## A table of minimum direct gap and mean nearest-neighbour distance for films that contain sulfur

Every value in the table below is a calculated one: GPAW was used with r2SCAN to obtain the minimum direct gap and mean nearest-neighbour distance of 20 films that contain sulfur.

| crystal | crystal structure | film | minimum direct gap (eV) | mean nearest-neighbour distance (Å) |
|---|---|---|---|---|
| BeS(110) | zinc blende | 20.7 Å | 3.8 | 2.0898 |
| TlBS3(010) | P2_1/c | 17.6 Å | 2.3 | 2.1615 |
| GaCuS2(110) | I-42d | 11.3 Å | 1.6 | 2.2618 |
| AlGaS3(001) | C2/m | 13.5 Å | 1.9 | 2.2691 |
| PtS(101) | P4_2/mmc | 12.1 Å | 0.8 | 2.2829 |
| Ga2SeS(100) | Pmn2_1 | 9.3 Å | 1.8 | 2.3219 |
| MgS(10-10) | wurtzite | 7.0 Å | 4.0 | 2.3644 |
| ZnCdSeS(010) | Pmc2_1 | 7.0 Å | 2.2 | 2.3963 |
| Li2S(110) | antifluorite | 8.1 Å | 4.1 | 2.4086 |
| MgCdSeS(11-20) | P3m1 | 4.2 Å | 3.2 | 2.4313 |
| Cd2SeS(100) | Pmn2_1 | 8.4 Å | 1.9 | 2.5196 |
| Cd2HgTeS2(11-20) | P3m1 | 8.6 Å | 1.5 | 2.5437 |
| CdHgTeS(11-20) | P3m1 | 8.7 Å | 1.4 | 2.5736 |
| CdPbSeS(11-20) | P3m1 | 8.1 Å | 1.8 | 2.6241 |
| CsLiS(11-20) | P6_3/mmc | 8.5 Å | 2.6 | 2.6360 |
| Na2S(111) | antifluorite | 11.3 Å | 3.0 | 2.8067 |
| Na4SeS(101) | P4/mmm | 3.8 Å | 2.7 | 2.8235 |
| BaS(11-20) | NiAs type | 4.4 Å | 2.8 | 2.9964 |
| K2S(111) | antifluorite | 17.0 Å | 2.7 | 3.1978 |
| Rb2S(111) | antifluorite | 9.0 Å | 2.4 | 3.3628 |

The mean nearest-neighbour distance is largest for Rb2S(111) (3.3628 Å) and smallest for BeS(110) (2.0898 Å). There is no obvious tendency connecting minimum direct gap and mean nearest-neighbour distance in this table, so one cannot be used to guess the other.